Table: mean nearest-neighbour distance, maximum zone-centre phonon frequency without LO shift and band gap, crystals of space group I-42m

Calculated mean nearest-neighbour distance, maximum zone-centre phonon frequency without LO shift and band gap for 8 crystals of space group I-42m (PBEsol, VASP).

| crystal | mean nearest-neighbour distance (Å) | max. phonon at Γ, no LO shift (cm⁻¹) | band gap (eV) |
|---|---|---|---|
| BaCaTi2O6 | 2.0944 | 778.44 | 2.0 |
| ZnGa2GeN4 | 1.9072 | 712.93 | 1.7 |
| Al3InSb4 | 2.6867 | 322.75 | 0.9 |
| Ga4SbAs2P | 2.4209 | 347.10 | 0.5 |
| AlCd2AuTe4 | 2.6935 | 293.11 | 0.4 |
| NiSi3P4 | 2.1908 | 499.70 | 0.3 |
| InCd2AuSe4 | 2.6021 | 201.83 | 0.0 |
| GaIn3Te4 | 2.8803 | 198.30 | 0.0 |

Taking only the 3 crystals that contain indium gives a mean band gap of 0.3 eV. All other entries give 1.0 eV. The band gap broadly follows the maximum zone-centre phonon frequency without LO shift: a higher maximum zone-centre phonon frequency without LO shift usually comes with a larger band gap. NiSi3P4 goes against this: its maximum zone-centre phonon frequency without LO shift is higher than that of Al3InSb4 (499.70 cm⁻¹ against 322.75 cm⁻¹), yet its band gap of 0.3 eV is smaller than the 0.9 eV of Al3InSb4.

PBEsol tends to give band gaps below the measured values.